Germanium-doped crystals that contain silicon: distance to the site's neighbours and change in volume per atom

Calculated values of the distance to the site's neighbours and change in volume per atom follow for 7 germanium-doped crystals that contain silicon. The method is PET-MAD-S 1.6, and the program is UPET.

```
crystal     crystal structure                      defect  mean distance to neighbours (Å)  change in volume (%)
Ti2TaNbSi4               Pmmm  Ge-doped, cell of 32 atoms                            2.913                  1.14
TiTaSi2                  Immm  Ge-doped, cell of 32 atoms                            2.896                  0.97
Ti3TaSi4                 Pmmm  Ge-doped, cell of 32 atoms                            2.842                  0.79
V6SiAs                   Pm-3  Ge-doped, cell of 32 atoms                            2.644                  0.26
Ta2Si                  I4/mcm  Ge-doped, cell of 24 atoms                            2.642                  0.50
SrSi2                  P4_332  Ge-doped, cell of 24 atoms                            2.455                  0.61
SiSn              zinc blende  Ge-doped, cell of 32 atoms                            2.453                 -1.49
```

In most cases, a crystal whose distance to the site's neighbours is larger also has a larger change in volume per atom. An exception: Ge-doped V6SiAs, with a larger distance to the site's neighbours than Ge-doped SrSi2 (2.644 Å against 2.455 Å), has a change in volume per atom of 0.26 %, which is smaller than the 0.61 % of Ge-doped SrSi2.